**Computed density and mean nearest-neighbour distance across crystals that contain nickel**

This page gives calculated density and mean nearest-neighbour distance for 20 crystals that contain nickel. The calculations were done in SIESTA 5.4.2 at the BLYP level. The mean atomic mass is simply derived from the formula, so it does not depend on the calculations.

| crystal | structure | density (g/cm³) | mean atomic mass (u) | mean nearest-neighbour distance (Å) |
|---|---|---|---|---|
| NiH | rock salt | 7.32 | 29.85 | 1.89 |
| ZnNi3N | Pm-3m | 7.66 | 51.09 | 2.06 |
| NiSi | zinc blende | 4.01 | 43.39 | 2.27 |
| NiSi | P6_3/mmc | 4.44 | 43.39 | 2.30 |
| LiNiP | P4/nmm | 3.72 | 32.20 | 2.39 |
| CoNiIrSi6 | I4mm | 5.97 | 53.15 | 2.40 |
| NiSi | P2_13 | 5.92 | 43.39 | 2.43 |
| Al3NiCu | P3m1 | 4.52 | 40.64 | 2.47 |
| NiSi | CsCl type | 5.96 | 43.39 | 2.50 |
| CoNi | NiAs type | 8.69 | 58.81 | 2.51 |
| NiCu | P4/mmm | 8.61 | 61.12 | 2.54 |
| AlNi | CsCl type | 5.63 | 42.84 | 2.54 |
| Ni3Sn | Pmmn | 8.90 | 73.70 | 2.59 |
| Ta2Ni | I4/mcm | 14.34 | 140.20 | 2.60 |
| FeCoNiPt | Pmmm | 11.72 | 92.14 | 2.61 |
| MnFeCo2Ni2Pt2 | Pmmm | 11.54 | 92.02 | 2.62 |
| MnCoNiPt | Pmmm | 11.41 | 91.91 | 2.66 |
| Ta4NiPt | I422 | 15.57 | 162.93 | 2.67 |
| Zr2Ni | I4/mcm | 6.98 | 80.38 | 2.75 |
| La3Ni2 | R-3 | 6.63 | 106.82 | 2.85 |

On the whole, the mean atomic mass and the mean nearest-neighbour distance go up together: a higher mean atomic mass tends to come with a larger mean nearest-neighbour distance. ZnNi3N and Al3NiCu go the other way. Although the mean atomic mass of ZnNi3N (51.09 u) is higher than that of Al3NiCu (40.64 u), the mean nearest-neighbour distance of ZnNi3N (2.06 Å) is smaller than that of Al3NiCu (2.47 Å). In terms of mean nearest-neighbour distance, NiH sits at the low end with 1.89 Å and La3Ni2 at the high end with 2.85 Å. Not every crystal in this list is necessarily one that can be made, since calculations of this kind don't show that, and some exist only on paper.